# Crystals that contain gallium: band gaps

Ran 8 crystals that contain gallium in VASP 6.6.1 with optB88-vdW. The table lists the resulting band gaps. Before these runs, all structures were relaxed with PBE. The mean atomic mass column comes from the formula, not from the calculations.

| crystal | structure | mean atomic mass (u) | band gap (eV) |
|---|---|---|---|
| GaCuSiO4 | Cc | 32.2 | 0.7 |
| ZrGa6W | C2/m | 86.7 | 0.0 |
| Al3GaO6 | R3 | 24.7 | 4.6 |
| Ga3InSb4 | P-43m | 101.4 | 0.0 |
| Sc3GaO6 | R3 | 30.1 | 4.2 |
| AlGaIn2O4 | P312 | 48.8 | 0.0 |
| Sc3GaN4 | Pm | 32.6 | 1.2 |
| AlGa2N3 | R3 | 34.7 | 2.5 |

Band gap and mean atomic mass tend to move in opposite directions here. There are exceptions. Not all pairs follow. For AlGa2N3, band gap is 2.5 eV and mean atomic mass is 34.7 u. For GaCuSiO4, band gap is 0.7 eV and mean atomic mass is 32.2 u. So the larger band gap comes with the higher mean atomic mass here.